**Calculated band gap and electron affinity of films with (11-20) faces**

The table lists the band gap and electron affinity of 10 films with (11-20) faces, calculated with HISS in the unnamed code. The crystal structures had previously been relaxed with r2SCAN.

| crystal | crystal structure | film | band gap (eV) | electron affinity (eV) |
|---|---|---|---|---|
| GaInF6(11-20) | R-3 | 7.8 Å | 6.92 | 5.29 |
| Ga4BSb2As3(11-20) | R3m | 4.0 Å | 2.18 | 3.57 |
| Al3GaP2N2(11-20) | P3m1 | 5.2 Å | 2.63 | 3.55 |
| CuSiAsS(11-20) | R3m | 7.5 Å | 1.52 | 4.58 |
| ZnMoN2(11-20) | P6_3/mmc | 7.2 Å | 1.12 | 3.35 |
| MgZn2N2(11-20) | P-3m1 | 6.6 Å | 2.31 | 2.99 |
| Al3InBAs5(11-20) | R3m | 7.9 Å | 1.84 | 3.94 |
| Ca2SF2(11-20) | P-3m1 | 9.7 Å | 4.30 | 1.20 |
| MnNiF6(11-20) | R-3 | 4.9 Å | 3.24 | 7.66 |
| PbTe(11-20) | NiAs type | 9.0 Å | 1.17 | 3.80 |

No consistent trend connects the band gap with the electron affinity in the table. MnNiF6(11-20) has the largest electron affinity in the table (7.66 eV) and Ca2SF2(11-20) the smallest (1.20 eV).